## Formation energies for a set of crystals that contain cobalt

Calculations with CP2K at the PBE level furnish the formation energies of the 9 crystals that contain cobalt collected in the following table. The mean atomic mass requires no calculation, being determined by the composition.

| crystal | mean atomic mass (u) | formation energy (eV/atom) |
|---|---|---|
| CoB (Pnma) | 35 | -0.351 |
| CoAgSi2 (Pmn2_1) | 56 | 0.070 |
| Fe7Co (Im-3m) | 56 | -0.035 |
| CoNi2IrSi4 (P2_1/m) | 60 | -0.517 |
| TiNbCo2 (P4/mmm) | 65 | -0.234 |
| Co2NiSn2S2 (C2/m) | 68 | -0.299 |
| GaInCo2Cu2 (P-6m2) | 72 | 0.125 |
| ZrCo6PtGe5 (P-6m2) | 77 | -0.159 |
| CoAuSi2 (Pmc2_1) | 78 | -0.201 |

Within this table, the formation energy and the mean atomic mass show no clear relation to one another.